This table presents the minimum direct gaps of 14 crystals that contain barium. The values were computed with optB88-vdW using VASP. Before the calculations, the structures were relaxed with r2SCAN. Unlike the other columns, the mean atomic mass is determined by the formula alone and was not calculated.

\begin{tabular}{lrrr}
\hline
crystal & structure & minimum direct gap (eV) & mean atomic mass (u) \\
\hline
Ba2TaGaO6 & Fm-3m & 4.017 & 62.13 \\
BaSrHf2O6 & P4/mmm & 3.997 & 67.79 \\
BaCaHf2O6 & P4/mmm & 3.995 & 63.04 \\
Ba2TaAlO6 & Fm-3m & 3.700 & 57.86 \\
BaHf2PbO6 & P4/mmm & 3.622 & 79.75 \\
BaSrZr2O6 & Pmm2 & 3.590 & 50.34 \\
BaSrZr2O6 & P4/mmm & 3.589 & 50.34 \\
BaSrZr2O6 & Cmmm & 3.471 & 50.34 \\
Ba2TaBiO6 & Fm-3m & 2.689 & 76.06 \\
Ba3ZrTi2O9 & Pmm2 & 2.530 & 49.53 \\
Ba2HfTiO6 & P4/mmm & 1.963 & 59.70 \\
Ba2ScTaO6 & P4/mmm & 1.245 & 59.66 \\
Ba2YTaO6 & P4/mmm & 0.663 & 64.05 \\
Ba2LuTaO6 & P4/mmm & 0.290 & 72.66 \\
\hline
\end{tabular}

Knowing the minimum direct gap of a crystal in the table gives little indication of its mean atomic mass. A similar minimum direct gap does not imply a similar mean atomic mass: BaHf2PbO6 and BaSrZr2O6 (P4/mmm) have minimum direct gaps of 3.622 eV and 3.589 eV but mean atomic masses of 79.75 u and 50.34 u. Of all the entries, Ba2TaGaO6 shows the largest minimum direct gap (4.017 eV) and Ba2LuTaO6 the smallest (0.290 eV).